This table brings together 7 point defects in crystals that contain oxygen and their maximum atomic spin moment and gap between filled and empty levels. The numbers come from PBE0 calculations run in the unnamed plane-wave code. The crystal structures had been relaxed beforehand with PBE.

| crystal | crystal structure | defect | max. spin moment of an atom (μB) | gap between filled and empty levels (eV) |
|---|---|---|---|---|
| YTaO4 | P2/c | 6.25% N | 0.6 | 3.1 |
| TiVP4O14 | P1 | O interstitial, cell of 41 atoms | 0.8 | 3.7 |
| Li2MgMn3O8 | R-3m | Mg-on-Mn antisite, cell of 56 atoms | 2.7 | 1.4 |
| BaTi2PbO6 | Imm2 | 25% Fe | 3.3 | 1.7 |
| SrCeO3 | P3m1 | Cu interstitial, −1.5% biaxial strain in the (0001) plane, cell of 46 atoms | 0.3 | 1.2 |
| Li2Mn3CdO8 | R-3m | Mn interstitial, cell of 29 atoms | 4.2 | 2.1 |
| ZrHfSi2O8 | I-4m2 | Si vacancy (site 1 of 2), cell of 35 atoms | 0.9 | 0.5 |

Of all the crystals in the table, the Mn interstitial in Li2Mn3CdO8 has the largest maximum atomic spin moment at 4.2 μB, while the Cu interstitial in SrCeO3 has the smallest maximum atomic spin moment at 0.3 μB. In this table, the maximum atomic spin moment and the gap between filled and empty levels show no clear relation to each other.